**The minimum optical phonon frequency, density, volume per atom and transverse speed of sound of crystals of space group R3m**

The following table holds results for 10 crystals of space group R3m, namely their minimum optical phonon frequency, density, volume per atom and transverse speed of sound. These were computed with LDA in CP2K.

| crystal | min. optical phonon at Γ (cm⁻¹) | density (g/cm³) | volume per atom (Å³) | transverse speed of sound (km/s) |
|---|---|---|---|---|
| AlGaSbAs | 56.87 | 4.8 | 25.257 | 2.801 |
| Hg2TeSe | 19.65 | 8.1 | 31.000 | 1.315 |
| Al2Ga2Sb3As | 38.04 | 5.0 | 26.569 | 2.676 |
| Hg2TeS | 18.08 | 8.0 | 29.186 | 1.290 |
| Ga7AsP6 | 44.46 | 4.4 | 20.055 | 3.517 |
| Zn2TeSe | 47.43 | 5.7 | 24.559 | 2.223 |
| Hg5Se2S3 | 17.35 | 8.0 | 26.091 | 1.380 |
| Cd2TeSe | 30.17 | 5.9 | 30.478 | 1.617 |
| MgZnTe2 | 37.95 | 4.8 | 30.054 | 1.933 |
| Ge4TeSe3 | 58.22 | 6.0 | 22.744 | 2.352 |

As a general tendency, the density and the transverse speed of sound move in opposite directions: crystals whose density is higher usually have a lower transverse speed of sound. This does not hold for Ge4TeSe3 and MgZnTe2. Although Ge4TeSe3 has the higher density of the two (6.0 g/cm³ against 4.8 g/cm³), its transverse speed of sound is higher, at 2.352 km/s against 1.933 km/s. The series Zn2TeSe 2.223 km/s, Cd2TeSe 1.617 km/s, Hg2TeSe 1.315 km/s differs only in one element, taken further down the same group each time. Along it, the transverse speed of sound decreases at every step. Taken together, the 3 crystals in the table that contain gallium have a mean transverse speed of sound of 2.998 km/s. For the other crystals, the mean is 1.730 km/s.